Values of mean nearest-neighbour distance and density are given for 10 crystals that contain phosphorus. All were calculated with MACE-MPA-0 in MACE 0.3.16.

```json
[
  {"crystal": "Na2ScPCO7", "structure": "P2_1/m", "mean nearest-neighbour distance (Å)": 1.628, "density (g/cm³)": 2.486},
  {"crystal": "ZrP2", "structure": "P6/mmm", "mean nearest-neighbour distance (Å)": 2.581, "density (g/cm³)": 5.067},
  {"crystal": "Mg3AsP", "structure": "P3m1", "mean nearest-neighbour distance (Å)": 2.642, "density (g/cm³)": 2.865},
  {"crystal": "CaNi2P2", "structure": "I4/mmm", "mean nearest-neighbour distance (Å)": 2.426, "density (g/cm³)": 5.091},
  {"crystal": "Sr2InPO6", "structure": "P4/mmm", "mean nearest-neighbour distance (Å)": 2.037, "density (g/cm³)": 5.476},
  {"crystal": "Li3Cu3AsP", "structure": "P3m1", "mean nearest-neighbour distance (Å)": 2.436, "density (g/cm³)": 4.687},
  {"crystal": "ScCuP2", "structure": "P4/nmm", "mean nearest-neighbour distance (Å)": 2.518, "density (g/cm³)": 4.704},
  {"crystal": "Al3InP4", "structure": "Amm2", "mean nearest-neighbour distance (Å)": 2.402, "density (g/cm³)": 3.002},
  {"crystal": "ReWP4", "structure": "Cm", "mean nearest-neighbour distance (Å)": 2.247, "density (g/cm³)": 9.550},
  {"crystal": "Al5GaP6", "structure": "P31m", "mean nearest-neighbour distance (Å)": 2.381, "density (g/cm³)": 2.592}
]
```

Across the table, the mean nearest-neighbour distance ranges from 1.628 Å for Na2ScPCO7 to 2.642 Å for Mg3AsP. No clear relation between density and mean nearest-neighbour distance is seen in this table.